## A table of computed density of states near the Fermi level and mean nearest-neighbour distance for films that contain copper

The table lists 12 films that contain copper with their density of states near the Fermi level and mean nearest-neighbour distance. We calculated these values with PBEsol, using VASP.

| crystal | crystal structure | film | DOS within 0.2 eV of the Fermi level (states/eV per atom) | mean nearest-neighbour distance (Å) |
|---|---|---|---|---|
| TlCu2Se2(101) | I4/mmm | 11.0 Å | 0.448 | 2.5453 |
| Ni2CuSn(100) | Ama2 | 6.4 Å | 0.662 | 2.5361 |
| NiCu2Sn(010) | P2_1/m | 4.3 Å | 0.629 | 2.5209 |
| Cu2AgAuSn2(100) | I4mm | 4.1 Å | 0.431 | 2.5664 |
| CuAu3(110) | P4/mmm | 6.1 Å | 0.358 | 2.6886 |
| Ti2CuAu(110) | P4mm | 4.5 Å | 1.241 | 2.5401 |
| Mn2AlCu(110) | Pmmm | 4.3 Å | 0.906 | 2.5121 |
| CuAgRu(100) | I4mm | 5.2 Å | 1.032 | 2.4324 |
| AlCoCuIr(110) | – | 8 Å, Co at the surface | 1.020 | 2.4657 |
| Ga2Cu(001) | P4/mmm | 17.3 Å | 0.372 | 2.5601 |
| ZnCuSe2(11-20) | R3m | 3.9 Å | 0.855 | 2.3028 |
| MgCuAg(0001) | – | 13 Å, Mg at the surface | 0.372 | 2.6924 |

We observe an inverse trend between the mean nearest-neighbour distance and the density of states near the Fermi level. Exceptions may occur. Ti2CuAu(110) and ZnCuSe2(11-20) run against this trend. Ti2CuAu(110) has the larger mean nearest-neighbour distance (2.5401 Å against 2.3028 Å). Yet its density of states near the Fermi level is higher (1.241 states/eV per atom against 0.855 states/eV per atom).

With mean nearest-neighbour distances of 2.5361 Å and 2.5401 Å, Ni2CuSn(100) and Ti2CuAu(110) are almost equal in mean nearest-neighbour distance. Their densities of states near the Fermi level, 0.662 states/eV per atom and 1.241 states/eV per atom, are well apart. The density of states near the Fermi level reaches its maximum of 1.241 states/eV per atom for Ti2CuAu(110). Its minimum, 0.358 states/eV per atom, belongs to CuAu3(110).